### Electron affinity, ionisation energy and minimum direct gap for a set of films that contain cadmium

For 9 films that contain cadmium, the electron affinity, ionisation energy and minimum direct gap were calculated with PBE+D3, using CP2K, and the results are collected in the following table. Prior to these calculations, each crystal structure was relaxed with PBE.

```
crystal            crystal structure    film  electron affinity (eV)  ionisation energy (eV)  minimum direct gap (eV)
Mg5CdO6(100)                    C2/m   9.2 Å                    3.60                   4.552                     0.96
ZnCdTeSe(11-20)                  R3m   8.8 Å                    3.87                   5.353                     1.48
Cd5Te4S(11-20)                   R3m   6.9 Å                    3.87                   5.389                     1.52
Cd3HgSe2S2(010)                   Cm   4.3 Å                    3.88                   5.960                     2.08
MgCdSe2(11-20)                  P3m1   8.6 Å                    3.95                   6.052                     2.10
Cd5Te2Se2S(11-20)                R3m   8.9 Å                    4.03                   5.374                     1.34
CaCd2As2(11-20)                P-3m1   6.7 Å                    4.21                   4.408                     0.20
CdSnSbP(11-20)                   R3m   4.4 Å                    4.25                   5.232                     1.06
CdS(10-10)                  wurtzite  10.9 Å                    4.49                   5.949                     1.46
```

On the whole, a larger minimum direct gap is accompanied by a higher ionisation energy, though some exceptions occur. An exception to this is found in ZnCdTeSe(11-20) and Cd5Te2Se2S(11-20). The minimum direct gap of ZnCdTeSe(11-20) is larger (1.48 eV against 1.34 eV), yet its ionisation energy is lower, at 5.353 eV compared with 5.374 eV. Of the crystals listed, MgCdSe2(11-20) has the highest ionisation energy (6.052 eV), while CaCd2As2(11-20) has the lowest ionisation energy (4.408 eV).